We ran r2SCAN calculations in the unnamed code on 12 crystals that contain yttrium, and what you see in the table are the resulting band gap, Drude plasma energy and elastic constant C11.

| crystal | structure | band gap (eV) | Drude plasma energy (eV) | C11 (GPa) |
|---|---|---|---|---|
| YIn3 | Cu3Au type | 0.000 | 6.6 | 98 |
| YTiGa | P4/nmm | 0.000 | 2.6 | 122 |
| YMg | CsCl type | 0.000 | 4.2 | 60 |
| Y3CuN | Pm-3m | 0.000 | 2.9 | 130 |
| YAs | rock salt | 0.000 | 1.8 | 190 |
| YAu | CsCl type | 0.000 | 5.5 | 134 |
| YSb | rock salt | 0.000 | 2.1 | 152 |
| YPt3 | Cu3Au type | 0.000 | 5.0 | 264 |
| YRh | CsCl type | 0.000 | 4.5 | 164 |
| YSc3N | Pm-3m | 0.000 | 4.2 | 71 |
| YInCu2 | Heusler | 0.000 | 5.0 | 140 |
| YSe | rock salt | 0.000 | 6.5 | 205 |

For elastic constant C11 and Drude plasma energy, there's no clear pattern across the table. The elastic constant C11 spans from 60 GPa for YMg up to 264 GPa for YPt3.